### Table of defect formation energy and maximum shift of a host atom for point defects in crystals that contain copper

We calculate the defect formation energy and maximum shift of a host atom of 11 point defects in crystals that contain copper with PET-MAD-S 1.6, using UPET, and collect the results in the table below.

| crystal | crystal structure | defect | defect formation energy (eV) | max. shift of a host atom (Å) |
|---|---|---|---|---|
| CuAu6 | R-3m | Au interstitial, cell of 29 atoms | 2.446 | 1.890 |
| CuSe2 | Pnnm | Se interstitial, cell of 25 atoms | 2.382 | 0.696 |
| NaCu2 | cubic Laves | Cu vacancy, cell of 47 atoms | 0.893 | 0.100 |
| Al5CuMo2 | P4/mmm | B interstitial, cell of 33 atoms | 0.918 | 0.134 |
| Al3InCu2 | Fmm2 | Cu-on-Al antisite (15-fold site), cell of 36 atoms | 0.153 | 0.377 |
| LuCu5 | F-43m | Cu vacancy (6-fold site), cell of 23 atoms | 1.095 | 0.062 |
| AlCu | C2/m | Cu vacancy (site 2 of 3), cell of 29 atoms | 0.646 | 0.289 |
| Al2CuRu | P4/mmm | Ru-on-Cu antisite, cell of 32 atoms | -1.011 | 0.126 |
| GaCuO2 | P6_3/mmc | Ga vacancy, cell of 31 atoms | 7.632 | 0.147 |
| YCu5 | P6/mmm | Y vacancy, cell of 35 atoms | 2.079 | 0.213 |
| Cu8Sb3As | P4mm | As-on-Sb antisite (site 3 of 3), cell of 24 atoms | -0.097 | 0.241 |

The maximum shift of a host atom is largest for the Au interstitial in CuAu6, at 1.890 Å, and smallest for the Cu vacancy in LuCu5, at 0.062 Å. If you sort by defect formation energy, the maximum shifts of a host atom come out with no clear pattern. Each defect carries no charge. Atoms that enter or leave the crystal come from or go to the pure elements.